Below are calculated values for 11 crystals that contain palladium. The table gives the net spin moments per atom, computed with LDA in VASP. The mean atomic mass column is not computed. It is fixed by the chemical formula.

```
crystal,mean atomic mass (u),net moment per atom (μB)
FeNi4PdPt2 (Pmmm),98,0.726
Fe5Co3Pd2 (P4/mmm),67,1.871
Mn2CoPd (Pmmm),69,1.292
Mn4Hg3Pd (Im-3m),116,0.000
CrPdO2 (C2/m),48,0.000
Fe2Pd9Pt (P4/mmm),105,0.746
MnPd (P4/mmm),81,0.000
Mn2FePd3 (Cmmm),81,1.727
Fe2Ni5PdPt4 (Pmm2),108,0.850
Co3Pd3Sb2 (P4mm),92,0.165
CoPd6Si (P4/mmm),91,0.000
```

No clear link between the net spin moment per atom and the mean atomic mass appears in these results.